What follows is a table of minimum direct gap and maximum zone-centre phonon frequency without LO shift for 10 crystals of space group I-4, computed with the unnamed plane-wave code at the PBEsol level.

```json
[
  {"crystal": "AlGaCu2Se4", "minimum direct gap (eV)": 0.50, "max. phonon at Γ, no LO shift (cm⁻¹)": 342.20},
  {"crystal": "NbInS4", "minimum direct gap (eV)": 1.22, "max. phonon at Γ, no LO shift (cm⁻¹)": 417.90},
  {"crystal": "AlGaCu2S4", "minimum direct gap (eV)": 1.23, "max. phonon at Γ, no LO shift (cm⁻¹)": 431.30},
  {"crystal": "InAg2BS4", "minimum direct gap (eV)": 1.25, "max. phonon at Γ, no LO shift (cm⁻¹)": 606.40},
  {"crystal": "Zn4SiSnO8", "minimum direct gap (eV)": 1.79, "max. phonon at Γ, no LO shift (cm⁻¹)": 844.90},
  {"crystal": "LiAl2AgSe4", "minimum direct gap (eV)": 2.02, "max. phonon at Γ, no LO shift (cm⁻¹)": 362.56},
  {"crystal": "InPS4", "minimum direct gap (eV)": 2.39, "max. phonon at Γ, no LO shift (cm⁻¹)": 541.80},
  {"crystal": "LiH2N", "minimum direct gap (eV)": 3.46, "max. phonon at Γ, no LO shift (cm⁻¹)": 3398.34},
  {"crystal": "ZrHfGeSnO8", "minimum direct gap (eV)": 3.54, "max. phonon at Γ, no LO shift (cm⁻¹)": 737.63},
  {"crystal": "Zr2SiGeO8", "minimum direct gap (eV)": 4.23, "max. phonon at Γ, no LO shift (cm⁻¹)": 835.83}
]
```

Among the crystals listed, the largest minimum direct gap belongs to Zr2SiGeO8 (4.23 eV) and the smallest minimum direct gap to AlGaCu2Se4 (0.50 eV). Across the table, crystals with a higher maximum zone-centre phonon frequency without LO shift tend to have a larger minimum direct gap as well, although the trend is not strict. Set against LiAl2AgSe4, AlGaCu2S4 breaks the pattern: with 431.30 cm⁻¹ its maximum zone-centre phonon frequency without LO shift is higher than the 362.56 cm⁻¹ of LiAl2AgSe4, but with 1.23 eV its minimum direct gap is smaller than the 2.02 eV of LiAl2AgSe4. Zn4SiSnO8 and Zr2SiGeO8 have nearly the same maximum zone-centre phonon frequency without LO shift, 844.90 cm⁻¹ and 835.83 cm⁻¹, but clearly different minimum direct gaps, 1.79 eV and 4.23 eV.